Crystals of three elements and their calculated formation energy and mean nearest-neighbour distance

For 7 crystals of three elements, the formation energy and mean nearest-neighbour distance were calculated with PBE, using the unnamed plane-wave code, and are collected in the table that follows. It should be kept in mind that the mean atomic mass follows from the formula alone and is not a computed result.

| crystal | formation energy (eV/atom) | mean atomic mass (u) | mean nearest-neighbour distance (Å) |
|---|---|---|---|
| In2CN (P4/mmm) | 0.923 | 63.9 | 2.3811 |
| Ta3V3Sb2 (Pmm2) | -0.095 | 117.4 | 2.6160 |
| Ga3In2As5 (C2) | -0.298 | 81.3 | 2.5286 |
| Al2In3As5 (R3m) | -0.313 | 77.3 | 2.5533 |
| TaNbC (P-3m1) | -0.603 | 95.3 | 2.1957 |
| CaSnO3 (cubic perovskite) | -2.042 | 41.4 | 2.1994 |
| TiCoO3 (R-3) | -2.078 | 31.0 | 1.9166 |

- On the whole, crystals with a higher formation energy also have a larger mean nearest-neighbour distance.
- One exception is In2CN. Its formation energy of 0.923 eV/atom exceeds the -0.313 eV/atom of Al2In3As5, while its mean nearest-neighbour distance, at 2.3811 Å, is smaller than that of Al2In3As5, at 2.5533 Å.
- The mean nearest-neighbour distance ranges from 1.9166 Å for TiCoO3 to 2.6160 Å for Ta3V3Sb2.